The table lists the maximum zone-centre phonon frequency without LO shift, density, formation energy and mean nearest-neighbour distance of 9 crystals of space group P-6m2. All values were calculated with rVV10 in the unnamed code.

| crystal | max. phonon at Γ, no LO shift (cm⁻¹) | density (g/cm³) | formation energy (eV/atom) | mean nearest-neighbour distance (Å) |
|---|---|---|---|---|
| YPbPI2 | 340 | 4.55 | -0.7051 | 3.0546 |
| ScPbPBr2 | 380 | 4.09 | -0.7882 | 2.8597 |
| ZrSnTe2S2 | 295 | 5.41 | -0.4577 | 2.8341 |
| HgSnSe2 | 172 | 5.55 | -0.0801 | 2.7298 |
| PtMoSe4 | 309 | 7.61 | -0.2146 | 2.5903 |
| InS | 277 | 4.48 | -0.6175 | 2.5666 |
| VSbS4 | 346 | 3.99 | -0.3946 | 2.5547 |
| NbFeSe2S2 | 379 | 5.20 | -0.6774 | 2.4717 |
| GaBP2 | 588 | 2.78 | 0.4312 | 2.0990 |

The maximum zone-centre phonon frequency without LO shift generally decreases with increasing density. This holds for most, though not necessarily all, of the crystals. PtMoSe4 and InS run against this trend. PtMoSe4 has the higher density (7.61 g/cm³ against 4.48 g/cm³). Yet its maximum zone-centre phonon frequency without LO shift is higher, at 309 cm⁻¹ against 277 cm⁻¹.

Splitting the table helps here. The 3 crystals that contain phosphorus average 436 cm⁻¹ in maximum zone-centre phonon frequency without LO shift, and the rest average 296 cm⁻¹. Of all crystals listed, GaBP2 has the highest maximum zone-centre phonon frequency without LO shift (588 cm⁻¹). HgSnSe2 has the lowest maximum zone-centre phonon frequency without LO shift (172 cm⁻¹).